Mean nearest-neighbour distance, elastic constant C12, minimum optical phonon frequency and elastic constant C44 of crystals of space group P-3m1

We ran PET-OMat-S calculations in UPET for 12 crystals of space group P-3m1, and the table gives their mean nearest-neighbour distance, elastic constant C12, minimum optical phonon frequency and elastic constant C44.

\begin{tabular}{lrrrr}
\hline
crystal & mean nearest-neighbour distance (Å) & C12 (GPa) & min. optical phonon at Γ (cm⁻¹) & C44 (GPa) \\
\hline
Hf4Mo2BN & 2.46 & 295.18 & 19.7 & 23.2 \\
AuPtSn2 & 2.77 & 77.63 & 54.4 & 25.4 \\
TiTaCrN3 & 2.11 & 155.92 & 77.1 & 147.3 \\
BaSn2 & 3.18 & 23.47 & 84.8 & 23.8 \\
Hf3TiNb2N6 & 2.22 & 172.36 & 72.0 & 176.2 \\
Ti2RuC2N & 2.14 & 217.21 & 112.1 & 171.2 \\
CuAg3Sn4 & 2.78 & 65.34 & 42.3 & 22.5 \\
Mn3Ga2InNi6 & 2.48 & 111.83 & 60.8 & 32.5 \\
Ti3MoSi2 & 2.58 & 157.67 & 151.2 & 48.0 \\
Ti2CrN3 & 2.10 & 149.74 & 133.0 & 147.1 \\
Al6Co2AgIr3 & 2.54 & 142.22 & 68.3 & 48.4 \\
MgPb2Se2S & 2.90 & 31.00 & 43.7 & 35.7 \\
\hline
\end{tabular}

Crystals with a larger mean nearest-neighbour distance mostly have a lower elastic constant C12. Compare Hf4Mo2BN with Ti2CrN3. With 2.46 Å, Hf4Mo2BN has a larger mean nearest-neighbour distance than Ti2CrN3 (2.10 Å), and still its elastic constant C12 of 295.18 GPa is higher than that of Ti2CrN3, which is 149.74 GPa. For the elastic constant C12, the two ends of the table are BaSn2 at 23.47 GPa and Hf4Mo2BN at 295.18 GPa. Keep in mind that these calculations say nothing about whether every crystal here can actually be made. Some exist only on paper.